### Crystals of three elements: volume per atom and density

The table below lists the volume per atom and density of 9 crystals of three elements, as calculated with PET-OMat-S in UPET. Unlike the other columns, the mean atomic mass is not calculated but taken from the formula.

| crystal | structure | volume per atom (Å³) | mean atomic mass (u) | density (g/cm³) |
|---|---|---|---|---|
| GaB4N5 | R3m | 6.989 | 18 | 4.35 |
| Si3Ge3Sb8 | Pm | 33.542 | 91 | 4.51 |
| Y2GeO5 | C2/c | 14.551 | 41 | 4.71 |
| Al5In3N8 | P3m1 | 12.566 | 37 | 4.88 |
| TaWSe8 | P422 | 22.734 | 100 | 7.28 |
| ScCoRh | Imma | 15.074 | 69 | 7.59 |
| TiCoMo | Ima2 | 14.175 | 68 | 7.92 |
| LaLuN2 | P4/mmm | 16.201 | 85 | 8.76 |
| Mn2Ni5Pt | Cmmm | 11.945 | 75 | 10.40 |

- A tendency can be seen in the table: a higher mean atomic mass mostly comes with a larger volume per atom.
- Mn2Ni5Pt and Y2GeO5 form an exception: with mean atomic mass values of 75 u and 41 u, the volume per atom of Mn2Ni5Pt (11.945 Å³) is smaller than that of Y2GeO5 (14.551 Å³).
- Of the crystals listed, Si3Ge3Sb8 has the largest volume per atom, 33.542 Å³, and GaB4N5 the smallest, 6.989 Å³.
- For the 3 crystals that contain nitrogen, the volume per atom averages 11.919 Å³, against 18.670 Å³ for the other crystals.